The table lists the formation energy, density and mean nearest-neighbour distance of 13 crystals that contain nickel, all calculated with PBE in Quantum ESPRESSO.

```json
[
  {"crystal": "NiAuSn8 (C222)", "formation energy (eV/atom)": -0.084, "density (g/cm³)": 8.022, "mean nearest-neighbour distance (Å)": 2.76},
  {"crystal": "RbFeNiAs2 (I-4m2)", "formation energy (eV/atom)": -0.336, "density (g/cm³)": 5.507, "mean nearest-neighbour distance (Å)": 2.57},
  {"crystal": "FeNi3 (Fm-3m)", "formation energy (eV/atom)": 0.018, "density (g/cm³)": 8.590, "mean nearest-neighbour distance (Å)": 2.44},
  {"crystal": "NiW2 (fluorite)", "formation energy (eV/atom)": 0.788, "density (g/cm³)": 14.715, "mean nearest-neighbour distance (Å)": 2.50},
  {"crystal": "Li3Mg2In2Ni (P-4m2)", "formation energy (eV/atom)": -0.238, "density (g/cm³)": 4.287, "mean nearest-neighbour distance (Å)": 2.78},
  {"crystal": "Al3Ni2Cu2 (C2/m)", "formation energy (eV/atom)": -0.336, "density (g/cm³)": 6.125, "mean nearest-neighbour distance (Å)": 2.51},
  {"crystal": "Ni7Cu (Fm-3m)", "formation energy (eV/atom)": 0.017, "density (g/cm³)": 8.974, "mean nearest-neighbour distance (Å)": 2.49},
  {"crystal": "NiPtRu2Ge4 (Pm)", "formation energy (eV/atom)": -0.330, "density (g/cm³)": 10.253, "mean nearest-neighbour distance (Å)": 2.45},
  {"crystal": "FeNiC2O6 (R-3)", "formation energy (eV/atom)": -1.161, "density (g/cm³)": 4.074, "mean nearest-neighbour distance (Å)": 1.46},
  {"crystal": "CoNiRu (P3m1)", "formation energy (eV/atom)": 0.162, "density (g/cm³)": 10.033, "mean nearest-neighbour distance (Å)": 2.53},
  {"crystal": "FeCo3Ni4 (P2/m)", "formation energy (eV/atom)": -0.010, "density (g/cm³)": 8.829, "mean nearest-neighbour distance (Å)": 2.49},
  {"crystal": "NiBiO3 (P4mm)", "formation energy (eV/atom)": -0.896, "density (g/cm³)": 8.888, "mean nearest-neighbour distance (Å)": 2.01},
  {"crystal": "CsNiP3O9 (R3)", "formation energy (eV/atom)": -1.991, "density (g/cm³)": 3.077, "mean nearest-neighbour distance (Å)": 1.68}
]
```

The formation energy ranges from -1.991 eV/atom for CsNiP3O9 to 0.788 eV/atom for NiW2. The density and the formation energy mostly go up together in this table. The tendency fails for NiPtRu2Ge4 against FeNi3: the density of NiPtRu2Ge4 is higher (10.253 g/cm³ versus 8.590 g/cm³), and still its formation energy is lower (-0.330 eV/atom versus 0.018 eV/atom). Another exception appears when we compare NiBiO3 with Li3Mg2In2Ni. Although NiBiO3 shows the higher density (8.888 g/cm³ against 4.287 g/cm³ for Li3Mg2In2Ni), its formation energy is lower, with -0.896 eV/atom against -0.238 eV/atom. Splitting the table, we find a mean formation energy of -1.349 eV/atom among the 3 crystals that contain oxygen and -0.035 eV/atom among the remaining ones.